This memo covers 10 hafnium-doped crystals. For each one the table gives the substitution energy and density of states near the Fermi level, calculated with HSE06 in the unnamed code.

| crystal | crystal structure | defect | substitution energy (eV) | DOS within 0.4 eV of the Fermi level (states/eV per atom) |
|---|---|---|---|---|
| Ru | hcp | Hf-doped, cell of 36 atoms | -0.59 | 0.625 |
| NiSi2 | fluorite | Hf-doped, cell of 24 atoms | 3.00 | 0.299 |
| Ba5Ga5Sn | P-6m2 | Hf-doped, cell of 33 atoms | 2.02 | 0.279 |
| YC2 | I4/mmm | Hf-doped, cell of 24 atoms | 1.15 | 0.216 |
| YSi2 | I4_1/amd | Hf-doped, cell of 30 atoms | 1.44 | 0.332 |
| Ca3InO | Pm-3m | Hf-doped, cell of 35 atoms | 0.42 | 0.359 |
| TiCr2 | cubic Laves | Hf-doped, cell of 24 atoms | 0.33 | 0.404 |
| ZrPdAs | P-62m | Hf-doped, cell of 27 atoms | 0.40 | 0.492 |
| VB2 | P6/mmm | Hf-doped, cell of 24 atoms | 0.22 | 0.290 |
| Ti2Pd | I4/mmm | Hf-doped, cell of 27 atoms | 0.11 | 0.511 |

The density of states near the Fermi level ranges from 0.216 states/eV per atom for Hf-doped YC2 to 0.625 states/eV per atom for Hf-doped Ru. In general, a higher substitution energy goes with a lower density of states near the Fermi level in this set, with some exceptions. I find that Hf-doped NiSi2 and Hf-doped YC2 break the tendency. Hf-doped NiSi2 has the higher substitution energy (3.00 eV to 1.15 eV), while its density of states near the Fermi level, 0.299 states/eV per atom, is higher than that of Hf-doped YC2, 0.216 states/eV per atom. The same happens with Hf-doped Ca3InO and Hf-doped VB2. Although Hf-doped Ca3InO has the higher substitution energy (0.42 eV versus 0.22 eV), its density of states near the Fermi level is higher: 0.359 states/eV per atom against 0.290 states/eV per atom for Hf-doped VB2. For the defects, which are neutral, the energies assume exchange of atoms with the pure elements.